This data set lists the density and minimum direct gap of 11 crystals of three elements. All values were calculated with PBEsol in the unnamed code.

```
crystal,structure,density (g/cm³),minimum direct gap (eV)
Mg5ZnS6,P4/mmm,3.063,1.8
Na5AgTe3,P-62m,3.459,0.7
SrCa2O3,Immm,3.851,2.8
AlBAs2,R3m,4.305,0.6
BaTiO3,P2_1/m,4.437,4.1
ZrSiO4,P-4m2,5.062,2.3
TiGeO4,I4_1/a,5.438,2.7
WMoO6,P4cc,5.789,0.8
SrBi2O6,P-31m,6.957,1.6
Ce2ZrO6,P-3m1,6.991,1.9
Pb2TeS,Pm,7.716,0.4
```

Across the set, minimum direct gap ranges from 0.4 eV for Pb2TeS to 4.1 eV for BaTiO3. Sorting by density does not bring the values of minimum direct gap into any recognisable order. The 7 crystals that contain oxygen have a mean minimum direct gap of 2.3 eV. For the remaining entries the mean is 0.9 eV.